Calculated lattice parameter c, volume per atom and Fermi velocity for crystals of space group P-3m1 that contain nitrogen

Calculated lattice parameter c, volume per atom and Fermi velocity are given for 7 crystals of space group P-3m1 that contain nitrogen. The calculations were done with r2SCAN in VASP.

```
crystal  c (Å)  volume per atom (Å³)  mean Fermi velocity (×10⁵ m/s)
ZrTaN2    5.87                  11.6                           5.148
Ga2PN     6.22                  13.0                           9.322
HfCrN2    5.24                  10.6                           5.048
Al2PN     6.06                  11.6                          10.454
HfTaN2    5.81                  11.3                           4.858
HfWN2     5.85                  10.9                           4.382
CrMoN2    5.38                   9.1                           4.470
```

Crystals with a larger volume per atom mostly have a higher Fermi velocity as well. This is a tendency, not a strict rule. Against this tendency, the Fermi velocity of Ga2PN (9.322 ×10⁵ m/s) is lower than that of Al2PN (10.454 ×10⁵ m/s), although Ga2PN has a larger volume per atom (13.0 Å³ against 11.6 Å³). A mean Fermi velocity of 4.763 ×10⁵ m/s is obtained for the 3 crystals that contain hafnium. The remaining crystals give 7.348 ×10⁵ m/s.